We have now calculated the minimum optical phonon frequency, Poisson's ratio, elastic constant C44 and longitudinal speed of sound for 7 crystals of four elements, using PBEsol in CP2K, and the results are collected in the table.

| crystal | min. optical phonon at Γ (cm⁻¹) | Poisson's ratio | C44 (GPa) | longitudinal speed of sound (km/s) |
|---|---|---|---|---|
| AlCd2AgSe4 (I-42m) | 33.16 | 0.362 | 23.2 | 3.8 |
| Al2GaInS6 (P-3m1) | -90.67 | 0.338 | 45.6 | 5.9 |
| MgAlInO4 (R3m) | 121.49 | 0.317 | 71.5 | 7.2 |
| CsKIBr (P4mm) | 23.91 | 0.293 | 2.5 | 2.2 |
| TaPbNO2 (P4/mmm) | -243.70 | 0.266 | 105.1 | 5.8 |
| Ba2ZrNbO6 (Fm-3m) | 115.67 | 0.265 | 80.5 | 6.8 |
| GePbTeSe (P4/mmm) | -126.28 | 0.236 | 19.0 | 3.6 |

Where the longitudinal speed of sound is higher, the elastic constant C44 is usually higher too. Compare MgAlInO4 with TaPbNO2. The longitudinal speed of sound is higher for MgAlInO4 (7.2 km/s against 5.8 km/s), but the elastic constant C44 of MgAlInO4 is lower (71.5 GPa against 105.1 GPa). Al2GaInS6 and TaPbNO2 have almost the same longitudinal speed of sound (5.9 km/s and 5.8 km/s), but their elastic constant C44 differs clearly, 45.6 GPa against 105.1 GPa. TaPbNO2 comes out on top for elastic constant C44 with 105.1 GPa, while CsKIBr sits at the bottom with 2.5 GPa. Averaged over the 3 crystals that contain oxygen, the elastic constant C44 is 85.7 GPa. The other crystals average 22.6 GPa. A quick reading guide for the phonon table: negative values mark imaginary frequencies. Where one appears, the structure is not stable in this form. These calculations don't settle whether each crystal can be made. A few of them exist only on paper so far.